The table holds calculated Fermi velocities. It covers 14 crystals of the NiAs type. The calculations used WC in FLEUR. Before these calculations, the structures were relaxed with PBE. Unlike the other columns, the mean atomic mass follows from the formula.

| crystal | mean Fermi velocity (×10⁵ m/s) | mean atomic mass (u) |
|---|---|---|
| VP | 2.35 | 41.0 |
| FeS | 2.50 | 44.0 |
| MnTe | 2.80 | 91.3 |
| NiS | 3.34 | 45.4 |
| MnS | 3.38 | 43.5 |
| CrSe | 3.46 | 65.5 |
| WC | 3.85 | 97.9 |
| CrAs | 4.20 | 63.5 |
| NbN | 4.54 | 53.5 |
| CrSb | 4.58 | 86.9 |
| PdBi | 8.47 | 157.7 |
| GaAs | 8.57 | 72.3 |
| PtBi | 8.69 | 202.0 |
| PtSn | 9.40 | 156.9 |

In most cases a higher Fermi velocity goes with a higher mean atomic mass. This is a tendency, not a law. Not every pair fits. For NbN the Fermi velocity is 4.54 ×10⁵ m/s and the mean atomic mass is 53.5 u. For MnTe they are 2.80 ×10⁵ m/s and 91.3 u. The mean atomic mass of NbN is lower, although its Fermi velocity is higher. Of all entries, PtSn has the highest Fermi velocity: 9.40 ×10⁵ m/s. At the other end is VP, with 2.35 ×10⁵ m/s.